We ran PBEsol calculations in GPAW on 9 crystals of space group P-6m2, and what you see in the table are the resulting mean nearest-neighbour distance and density. Unlike the other values, the mean atomic mass doesn't come from a calculation. The formula fixes it.

| crystal | mean nearest-neighbour distance (Å) | density (g/cm³) | mean atomic mass (u) |
|---|---|---|---|
| Na6SeC | 2.658 | 2.1 | 28.6 |
| Sc2ZnSnO6 | 2.009 | 5.1 | 37.0 |
| SrCu4CS | 2.093 | 5.5 | 55.1 |
| BaSrZr2S6 | 2.699 | 4.2 | 60.0 |
| ZrVCo6Ge5 | 2.444 | 8.6 | 66.1 |
| Ba2Hf2P3Br3 | 2.790 | 6.1 | 96.4 |
| InBiS2 | 2.697 | 5.8 | 97.0 |
| In2SbAs | 2.896 | 7.0 | 106.6 |
| Pd4PtGe | 2.579 | 12.9 | 115.6 |

The density spans from 2.1 g/cm³ for Na6SeC up to 12.9 g/cm³ for Pd4PtGe. A crystal with a higher density here usually also has a higher mean atomic mass, though it isn't a strict rule.

Against the trend, ZrVCo6Ge5 has a higher density than InBiS2, 8.6 g/cm³ against 5.8 g/cm³, and a mean atomic mass that is lower, 66.1 u against 97.0 u. For InBiS2, the atoms are heavier than for ZrVCo6Ge5, yet the density is lower. Since density is mean atomic mass over volume per atom, the larger volume per atom of InBiS2 (27.68 Å³ compared with 12.69 Å³) accounts for this.